Calculated effective hole mass and minimum direct gap of crystals of three elements

We calculated the effective hole mass and minimum direct gap of 12 crystals of three elements with PBE+D3(BJ), using VASP, and the results are listed below. The mean atomic mass does not come out of the calculations but follows from the chemical formula.

| crystal | structure | hole mass (mₑ) | mean atomic mass (u) | minimum direct gap (eV) |
|---|---|---|---|---|
| GaIn3Se4 | Cm | 0.114 | 91.26 | 0.31 |
| BiSbTe3 | Pmc2_1 | 0.147 | 142.71 | 0.36 |
| Hg3TeS2 | C2 | 0.832 | 132.25 | 0.66 |
| GaIn3S4 | Cm | 0.284 | 67.80 | 0.84 |
| CdSnO2 | Cm | 0.304 | 65.78 | 0.87 |
| HfSn2S6 | R-3 | 0.547 | 67.59 | 0.95 |
| Cu2ICl | P4mm | 0.653 | 72.36 | 0.98 |
| Al2TeSe | Cm | 0.395 | 65.13 | 1.08 |
| ZrTiI8 | P2 | 0.560 | 115.43 | 1.11 |
| W4Se5S3 | Pm | 0.753 | 102.20 | 1.17 |
| ZrBrN | R-3m | 0.872 | 61.71 | 2.04 |
| BeBrCl | Pbam | 2.072 | 41.46 | 5.96 |

If you compare pairs of crystals, the one with the larger minimum direct gap mostly also has the larger effective hole mass. The tendency does not hold for Al2TeSe and Hg3TeS2. The minimum direct gap of Al2TeSe is 1.08 eV and that of Hg3TeS2 is 0.66 eV, but the effective hole mass of Al2TeSe (0.395 mₑ) is smaller than that of Hg3TeS2 (0.832 mₑ).